### Calculated band gap and lattice parameter a of crystals of space group I-42d that contain sulfur

The table below lists the band gap and lattice parameter a of 6 crystals of space group I-42d that contain sulfur. All values were calculated with LDA in Quantum ESPRESSO.

```
crystal  band gap (eV)  a (Å)
AlAgS2             1.8   5.55
SnS2               1.4   5.36
GeS2               2.1   5.36
AgBS2              1.7   5.32
LiBS2              2.0   5.29
CuBS2              1.6   4.89
```

If you compare the band gap with the lattice parameter a, no clear pattern shows up in this table. On average, the lattice parameter a is 5.17 Å for the 3 crystals that contain boron and 5.42 Å for the remaining ones.